The table lists the density of states near the Fermi level, defect formation energy and outward shift of the neighbours of 12 point defects in crystals that contain copper, which we calculate with PBE in the unnamed plane-wave code.

| crystal | crystal structure | defect | DOS within 0.4 eV of the Fermi level (states/eV per atom) | defect formation energy (eV) | mean outward shift of neighbours (Å) |
|---|---|---|---|---|---|
| FeCuIr4Se8 | F-43m | Se vacancy (next to 1 Cu and 3 Ir), cell of 27 atoms | 0.51 | 2.695 | 0.151 |
| CuAg5Sn2 | Pmm2 | Sn vacancy (site 1 of 2), cell of 31 atoms | 0.30 | 1.108 | -0.046 |
| ZnNiCu2 | P4/mmm | Cu vacancy, cell of 31 atoms | 0.34 | 1.101 | -0.028 |
| LuCu5 | F-43m | Cu vacancy (6-fold site), cell of 23 atoms | 0.48 | 0.997 | -0.048 |
| Cu3AuSn4 | P2/m | Sn-on-Cu antisite (site 1 of 3), cell of 32 atoms | 0.37 | 0.800 | 0.180 |
| Al2CuIr | Cmme | Cu vacancy, cell of 31 atoms | 0.09 | 0.678 | -0.043 |
| CoCuSi4 | R-3m | Cu vacancy, cell of 23 atoms | 0.32 | 0.666 | -0.106 |
| GaCuS2 | Pmn2_1 | Cu vacancy, cell of 31 atoms | 0.13 | 0.417 | -0.039 |
| CuAg11Sn4 | Fmm2 | Ag vacancy (site 4 of 5), cell of 31 atoms | 0.29 | 0.329 | -0.035 |
| LiZrNbCu | Pmm2 | Zr-on-Li antisite (next to 2 Cu, 2 Li, 6 Nb and 1 Zr), cell of 32 atoms | 0.87 | 0.304 | 0.099 |
| Cu3AgPt | R3m | Pt-on-Ag antisite, cell of 35 atoms | 0.37 | -0.169 | -0.018 |
| Cu2H | R-3m | H vacancy, cell of 35 atoms | 0.19 | -0.294 | -0.038 |

For these crystals, knowing the defect formation energy tells us little about the density of states near the Fermi level. The Se vacancy in FeCuIr4Se8 has the highest defect formation energy in the table (2.695 eV), and the H vacancy in Cu2H has the lowest defect formation energy (-0.294 eV).